Values of surface energy, work function and mean nearest-neighbour distance are given for 8 films with (010) faces that contain oxygen. They were obtained from PBEsol calculations run in the unnamed code.

| crystal | crystal structure | film | surface energy (J/m²) | work function (eV) | mean nearest-neighbour distance (Å) |
|---|---|---|---|---|---|
| TaVO4(010) | Cmmm | 6.7 Å | 0.538 | 4.5 | 1.9202 |
| HfVO4(010) | Cmmm | 13.2 Å | 0.617 | 5.0 | 1.9198 |
| LiTi2O4(010) | Imm2 | 4.0 Å | 0.656 | 2.6 | 1.8898 |
| TiIrO4(010) | Cmmm | 9.7 Å | 1.014 | 5.7 | 1.9246 |
| TaNbVWO8(010) | Imm2 | 10.2 Å | 1.071 | 4.2 | 1.9183 |
| AlWO4(010) | P2_1/c | 9.0 Å | 1.149 | 4.7 | 1.8457 |
| LiGaCo2O4(010) | C2/m | 4.2 Å | 1.369 | 4.2 | 1.8146 |
| ZnCdO2(010) | Pmn2_1 | 18.3 Å | 2.143 | 5.6 | 1.9875 |

The work function is largest for TiIrO4(010) and smallest for LiTi2O4(010), at 5.7 eV and 2.6 eV respectively. Crystals with a larger mean nearest-neighbour distance tend to have a larger work function. Counter to this, TaNbVWO8(010) combines a larger mean nearest-neighbour distance than AlWO4(010) (1.9183 Å against 1.8457 Å) with a smaller work function (4.2 eV against 4.7 eV).